Below are 16 films with (001) faces. The columns give their mean nearest-neighbour distance and surface energy. These values come from PBEsol calculations in VASP.

| crystal | crystal structure | film | mean nearest-neighbour distance (Å) | surface energy (J/m²) |
|---|---|---|---|---|
| MoB(001) | Cmcm | 9.2 Å | 2.036 | 3.827 |
| ReSi(001) | P2_13 | 9.5 Å | 2.435 | 2.693 |
| Ti2N(001) | I4_1/amd | 13.2 Å | 2.037 | 2.163 |
| RuO2(001) | rutile | 6.2 Å | 1.855 | 1.966 |
| PdSi(001) | Pnma | 9.1 Å | 2.415 | 1.803 |
| CoP(001) | Pnma | 10.9 Å | 2.177 | 1.788 |
| Cu5Pt(001) | P2/m | 12.5 Å | 2.518 | 1.782 |
| Zr2TaC3(001) | I4/mmm | 13.8 Å | 2.210 | 1.708 |
| NbNO(001) | P2_1/c | 7.6 Å | 1.927 | 1.607 |
| Al12W(001) | Im-3 | 11.3 Å | 2.688 | 1.364 |
| CuP2(001) | P2_1/c | 13.7 Å | 2.208 | 1.345 |
| NiSi(001) | P2_13 | 4.5 Å | 2.270 | 1.194 |
| CoSbS(001) | P2_13 | 8.6 Å | 2.265 | 1.062 |
| MgAg2(001) | Cmcm | 7.1 Å | 2.826 | 0.931 |
| La2SO6(001) | C2/c | 11.9 Å | 1.848 | 0.787 |
| NiO(001) | rock salt | 4.1 Å | 2.049 | 0.695 |

Of all crystals here, MgAg2(001) has the largest mean nearest-neighbour distance. Its value is 2.826 Å. The smallest mean nearest-neighbour distance is that of La2SO6(001), at 1.848 Å. The surface energy does not follow the mean nearest-neighbour distance in any clear way here.